# Computed minimum direct gap and mean nearest-neighbour distance for crystals that contain scandium

For 20 crystals that contain scandium, the table gives the minimum direct gap and mean nearest-neighbour distance obtained from PBEsol calculations in VASP. The column of mean atomic mass needs no calculation, since it follows from the formula.

| crystal | structure | minimum direct gap (eV) | mean nearest-neighbour distance (Å) | mean atomic mass (u) |
|---|---|---|---|---|
| ScPtSb | half-Heusler | 0.9 | 2.7334 | 121 |
| ScInAu2S4 | P222_1 | 1.2 | 2.3881 | 85 |
| Cs2ScTlCl6 | Fm-3m | 3.3 | 2.8031 | 73 |
| ScCu3Se3 | R-3 | 0.8 | 2.4339 | 68 |
| LaScS3 | P3m1 | 1.9 | 2.6440 | 56 |
| ScFe2BiO6 | R3 | 0.8 | 1.9829 | 46 |
| ScGa2InN4 | R3m | 1.7 | 2.1815 | 44 |
| ScAl2In3N6 | P31m | 1.3 | 1.9839 | 44 |
| Sc2InN3 | Immm | 1.6 | 2.2253 | 41 |
| Sc2Sn2O7 | Fd-3m | 2.8 | 2.0802 | 40 |
| LaSc3O6 | P3m1 | 3.5 | 2.1628 | 37 |
| NaScZr2O6 | Pmm2 | 3.3 | 2.0646 | 35 |
| Ca2ScSbO6 | P4/mmm | 1.6 | 2.0975 | 34 |
| CaSc2ZrO6 | P4/mmm | 1.4 | 2.1211 | 32 |
| Sc2Al3Ga2N7 | Cm | 2.4 | 2.0303 | 29 |
| ScAlN2 | I4_1/amd | 0.9 | 2.0372 | 25 |
| ScAlN2 | Pna2_1 | 2.7 | 1.9313 | 25 |
| NaScO2 | I4_1/amd | 3.5 | 2.1151 | 25 |
| YSc2B3N6 | C2 | 2.3 | 1.5453 | 25 |
| Sc2Al3BN6 | Cm | 3.0 | 1.8100 | 22 |

At 2.8031 Å, the mean nearest-neighbour distance of Cs2ScTlCl6 is the largest in the set. That of YSc2B3N6, 1.5453 Å, is the smallest. Where the mean atomic mass is higher, the mean nearest-neighbour distance is usually larger too. The tendency does not hold for ScFe2BiO6 and CaSc2ZrO6. Of the two, ScFe2BiO6 has the higher mean atomic mass (46 u against 32 u), while its mean nearest-neighbour distance is smaller: 1.9829 Å against 2.1211 Å.